Calculated values of distance to the site's neighbours and density of states near the Fermi level across copper-doped crystals

For 10 copper-doped crystals, the table reports the distance to the site's neighbours and density of states near the Fermi level. All entries come from r2SCAN+SOC calculations that we run in the unnamed code.

```
crystal    crystal structure                      defect  mean distance to neighbours (Å)  DOS within 0.4 eV of the Fermi level (states/eV per atom)
AlPt                   P2_13  Cu-doped, cell of 32 atoms                             2.63                                                       0.12
AlCo2Si2               P-3m1  Cu-doped, cell of 30 atoms                             2.51                                                       0.26
Ag                  P6_3/mmc  Cu-doped, cell of 36 atoms                             2.85                                                       0.27
Ba3Al3Ga2           P6_3/mmc  Cu-doped, cell of 32 atoms                             2.47                                                       0.41
TaBe2            cubic Laves  Cu-doped, cell of 24 atoms                             2.71                                                       0.50
Ta2Si                 I4/mcm  Cu-doped, cell of 24 atoms                             2.60                                                       0.51
Nb3Au2                I4/mmm  Cu-doped, cell of 25 atoms                             2.99                                                       0.62
Cr3Si                  Pm-3n  Cu-doped, cell of 32 atoms                             2.62                                                       0.70
AlRu               CsCl type  Cu-doped, cell of 32 atoms                             2.56                                                       0.78
PtMo3                  Pm-3n  Cu-doped, cell of 32 atoms                             2.73                                                       0.91
```

Cu-doped PtMo3 has the highest density of states near the Fermi level in the table (0.91 states/eV per atom), and Cu-doped AlPt has the lowest density of states near the Fermi level (0.12 states/eV per atom). No systematic connection between density of states near the Fermi level and distance to the site's neighbours appears in these data.